**Results for crystals of space group Pm that contain boron: lattice parameter c and lattice parameter b**

For 8 crystals of space group Pm that contain boron, the table shows the lattice parameter c and lattice parameter b. These were obtained from PBE calculations in the unnamed code.

| crystal | c (Å) | b (Å) |
|---|---|---|
| GaIn2BSb4 | 7.5677 | 4.33 |
| Fe3Ni5B4 | 5.0335 | 4.25 |
| Fe5Ni3B4 | 5.0490 | 4.23 |
| GaIn2BP4 | 6.7176 | 3.86 |
| Sc2GaBN4 | 5.5570 | 3.36 |
| GaIn2BN4 | 5.5752 | 3.32 |
| Al2GaBN4 | 5.2708 | 3.02 |
| Fe2CoNiB4 | 5.3207 | 2.98 |

At the top of the range in lattice parameter b stands GaIn2BSb4, with 4.33 Å. At the bottom stands Fe2CoNiB4, with 2.98 Å. For these crystals, the lattice parameter b and the lattice parameter c appear unrelated. Among the crystals, 3 contain nitrogen. Their mean lattice parameter b is 3.23 Å, against 3.93 Å for the rest.